**Calculation of lattice parameter c, density and volume per atom for crystals of space group C2 that contain chlorine**

This table contains 8 crystals of space group C2 that contain chlorine. Their lattice parameter c, density and volume per atom were computed in VASP with PBE+D3(BJ).

<table>
<tr><th>crystal</th><th>c (Å)</th><th>density (g/cm³)</th><th>volume per atom (Å³)</th></tr>
<tr><td>TiCdCl6</td><td>6.179</td><td>3.0</td><td>25.53</td></tr>
<tr><td>SiGeAs2Cl2</td><td>5.162</td><td>3.0</td><td>29.28</td></tr>
<tr><td>TiBr2Cl2</td><td>6.095</td><td>3.4</td><td>27.05</td></tr>
<tr><td>TiRhCl6</td><td>6.109</td><td>3.4</td><td>22.00</td></tr>
<tr><td>NiRuCl6</td><td>5.964</td><td>3.6</td><td>21.70</td></tr>
<tr><td>NiRhCl6</td><td>5.911</td><td>3.7</td><td>21.24</td></tr>
<tr><td>TaNbCl8</td><td>8.197</td><td>3.8</td><td>24.46</td></tr>
<tr><td>NiIrCl6</td><td>5.933</td><td>4.5</td><td>21.59</td></tr>
</table>

In this set, the volume per atom and the lattice parameter c appear to be unrelated. The lattice parameter c ranges from 5.162 Å for SiGeAs2Cl2 to 8.197 Å for TaNbCl8.